# Fermi velocity and density of crystals that contain cobalt

Using SIESTA, I obtained the Fermi velocity and density of 12 crystals that contain cobalt at the PBEsol level. These calculated values are listed in the table.

| crystal | mean Fermi velocity (×10⁵ m/s) | density (g/cm³) |
|---|---|---|
| BeCo (CsCl type) | 3.659 | 6.9 |
| HfCoSi (half-Heusler) | 1.682 | 9.4 |
| CoS (NiAs type) | 3.089 | 6.4 |
| CoSi (zinc blende) | 5.766 | 4.5 |
| CoAg (Cmmm) | 3.025 | 9.9 |
| ZnCoSO (P3m1) | 1.339 | 4.9 |
| HfInFeCo (F-43m) | 2.230 | 11.7 |
| CoO (rock salt) | 1.290 | 6.8 |
| AlCo2Mo (P4/mmm) | 3.741 | 8.4 |
| MnFe2Co (P3m1) | 2.794 | 9.4 |
| VCo3 (Cu3Au type) | 2.759 | 9.1 |
| FeCo2Pt (P2/m) | 3.006 | 12.7 |

In this set, the density is highest for FeCo2Pt and lowest for CoSi, at 12.7 g/cm³ and 4.5 g/cm³ respectively. Knowing the density of a crystal here gives no clear indication of its Fermi velocity. A similar density does not imply a similar Fermi velocity here. The density of BeCo is 6.9 g/cm³ and that of CoO is 6.8 g/cm³, but their Fermi velocities are 3.659 ×10⁵ m/s and 1.290 ×10⁵ m/s. Of the crystals in the table, 3 contain iron. Their density averages 11.3 g/cm³, against 7.4 g/cm³ for all others.